The following table gives calculated density and mean nearest-neighbour distance for 8 elemental crystals. The calculations used MACE-MPA-0+D3(BJ) and were carried out in MACE 0.3.16.

| crystal | structure | density (g/cm³) | mean nearest-neighbour distance (Å) |
|---|---|---|---|
| As | R-3m | 5.73 | 2.5178 |
| Se | R-3m | 5.33 | 2.2036 |
| C | P6_3/mmc | 3.49 | 1.5431 |
| Se | P2_1/c | 4.19 | 2.3602 |
| Ge | P6_3/mmc | 5.25 | 2.4609 |
| Ge | I4/mmm | 4.95 | 2.4555 |
| C | I4/mmm | 3.36 | 1.5213 |
| C | diamond | 3.53 | 1.5417 |

Of the crystals listed, As has the highest density (5.73 g/cm³) and C (I4/mmm) has the lowest density (3.36 g/cm³). In most rows, a higher density is paired with a larger mean nearest-neighbour distance. Treat this as a tendency, not a rule. When Se (R-3m) and Ge (I4/mmm) are compared, the tendency is reversed: Se (R-3m) has the higher density, 5.33 g/cm³ against 4.95 g/cm³, yet its mean nearest-neighbour distance is smaller, 2.2036 Å against 2.4555 Å. The 3 crystals that contain carbon have a mean density of 3.46 g/cm³. The others average 5.09 g/cm³.